Worked example: bulk modulus, Debye temperature and shear modulus of crystals of space group R-3m

We begin with a table of 10 crystals of space group R-3m, giving the bulk modulus, Debye temperature and shear modulus of each as calculated with PET-OMat-S in the program UPET. Whether all of these crystals can actually be made is not something these calculations reveal, and some have so far existed only on paper.

```
crystal     bulk modulus (GPa)  elastic Debye temperature (K)  shear modulus (GPa)
Al2Co2Ag                   124                            372                 48.0
Zn2CrAl3S8                  86                            443                 41.7
Zr3Mo2N5                   256                            482                 82.2
CrFe3                       99                            418                 66.2
Zr5HfN8                    196                            480                 76.8
K4SeS                       18                            199                  7.9
YHg                         54                            178                 22.5
Al3Co2                     126                            476                 57.3
CrAl3Cd2S8                  81                            355                 30.4
Zr2Hf2VN5                  238                            552                135.6
```

Looking down the Debye temperature column, the values run from 178 K for YHg up to 552 K for Zr2Hf2VN5. As a general tendency, where the shear modulus is higher, the Debye temperature is higher too. This does not hold for every pair. Although the shear modulus of Al2Co2Ag (48.0 GPa) is higher than that of Zn2CrAl3S8 (41.7 GPa), the Debye temperature of Al2Co2Ag is lower: 372 K against 443 K. The 3 crystals that contain zirconium have a mean Debye temperature of 505 K, while the others average 349 K.